### Maximum zone-centre phonon frequency without LO shift and minimum direct gap for crystals that contain niobium

The table lists the maximum zone-centre phonon frequency without LO shift and minimum direct gap of 11 crystals that contain niobium, calculated with PBEsol in the unnamed plane-wave code.

| crystal | structure | max. phonon at Γ, no LO shift (cm⁻¹) | minimum direct gap (eV) |
|---|---|---|---|
| LiNbO3 | R-3c | 872 | 2.654 |
| NbAsS4 | I-4 | 391 | 0.498 |
| NbBiO4 | P-4m2 | 578 | 0.837 |
| Ta2NbVO10 | Pmm2 | 894 | 1.633 |
| LaNbSe4 | I4_1/a | 300 | 0.728 |
| Nb2S5 | Pmmn | 542 | 0.782 |
| Mg2Nb2O7 | C2/m | 909 | 3.533 |
| Na2Nb4O11 | C2/m | 942 | 2.695 |
| NbBiO4 | P-1 | 863 | 2.564 |
| LiNbO3 | C2/m | 751 | 3.750 |
| Li2TaNbO6 | R3 | 889 | 3.584 |

As a rule, the minimum direct gap is larger where the maximum zone-centre phonon frequency without LO shift is higher. Ta2NbVO10 and LiNbO3 (C2/m) run against the tendency. Ta2NbVO10 has the higher maximum zone-centre phonon frequency without LO shift, 894 cm⁻¹ against 751 cm⁻¹, yet the smaller minimum direct gap, 1.633 eV against 3.750 eV. Likewise, the maximum zone-centre phonon frequency without LO shift of Na2Nb4O11 is higher than that of Li2TaNbO6 (942 cm⁻¹ against 889 cm⁻¹), while its minimum direct gap is smaller (2.695 eV against 3.584 eV). The maximum zone-centre phonon frequency without LO shift ranges from 300 cm⁻¹ for LaNbSe4 to 942 cm⁻¹ for Na2Nb4O11. Of the crystals, 8 contain oxygen. Their mean maximum zone-centre phonon frequency without LO shift is 837 cm⁻¹, against 411 cm⁻¹ for the rest. Ta2NbVO10 and Mg2Nb2O7 have nearly the same maximum zone-centre phonon frequency without LO shift (894 cm⁻¹ and 909 cm⁻¹) but clearly different minimum direct gap (1.633 eV and 3.533 eV).